Calculated formation energy and volume per atom for crystals that contain fluorine

All values of formation energy and volume per atom in this table come from PBE+U calculations performed with VASP on 8 crystals that contain fluorine.

| crystal | structure | formation energy (eV/atom) | volume per atom (Å³) |
|---|---|---|---|
| Rb3KMn2F12 | P-4m2 | -2.92 | 17.82 |
| Ba3FeO4F | I4/mcm | -2.88 | 17.59 |
| SrInFeF7 | C2/c | -3.14 | 14.07 |
| EuZrF6 | Cmme | -4.16 | 14.38 |
| CoNi2OF4 | Cmc2_1 | -1.99 | 12.63 |
| Tl2FeF5 | C2/c | -2.40 | 18.77 |
| K2Co2F7 | C2 | -2.62 | 14.86 |
| CsZnFeF6 | Imma | -2.80 | 16.56 |

The smallest volume per atom is found for CoNi2OF4 (12.63 Å³), the largest volume per atom for Tl2FeF5 (18.77 Å³). For these entries, knowing the formation energy does not allow the volume per atom to be judged in any clear way. These calculations do not establish that all of the crystals can be made, and some of them exist only on paper.